### Calculated maximum gap near the Fermi level and defect formation energy of copper interstitials in crystals that contain sulfur

The table below lists the maximum gap near the Fermi level and defect formation energy of 13 copper interstitials in crystals that contain sulfur, all calculated with PBE+D3(BJ) in VASP.

```
crystal    crystal structure                                                                       defect  max. gap near the Fermi level (eV)  defect formation energy (eV)
W2TeS3                  P3m1                                            Cu interstitial, cell of 25 atoms                                 0.3                         2.110
Mo2TeS3                 P3m1                                            Cu interstitial, cell of 25 atoms                                 0.3                         1.082
Hf2TiS6                 C2/m                                            Cu interstitial, cell of 28 atoms                                 0.3                        -0.143
WMoS4                  P-6m2    Cu interstitial, +3% biaxial strain in the (0001) plane, cell of 25 atoms                                 0.3                         1.392
Sb4Te4SeS                 Pm                                            Cu interstitial, cell of 31 atoms                                 0.4                         0.889
WSeS                   P-3m1  Cu interstitial, +1.5% biaxial strain in the (0001) plane, cell of 25 atoms                                 0.4                         1.723
W3MoS8                 P-6m2                                            Cu interstitial, cell of 49 atoms                                 0.5                         1.800
HfSeS                   P3m1                                            Cu interstitial, cell of 28 atoms                                 0.5                         0.474
WMo2Se3S3                 Cm                                            Cu interstitial, cell of 28 atoms                                 0.6                         1.704
Ga4Se3S                 P3m1                                            Cu interstitial, cell of 33 atoms                                 0.7                         1.986
Al4Se3S                 P3m1                                            Cu interstitial, cell of 33 atoms                                 0.7                         1.022
HfS2               CdI2 type  Cu interstitial, +1.5% biaxial strain in the (0001) plane, cell of 28 atoms                                 0.9                         0.462
GaS                     R-3m                                            Cu interstitial, cell of 29 atoms                                 1.2                         2.089
```

Comparing the maximum gap near the Fermi level with the defect formation energy across the table reveals no clear trend. The defect formation energy ranges from -0.143 eV for the Cu interstitial in Hf2TiS6 to 2.110 eV for the Cu interstitial in W2TeS3. Here the defects carry no charge, and each energy refers to exchange of atoms with the pure elements.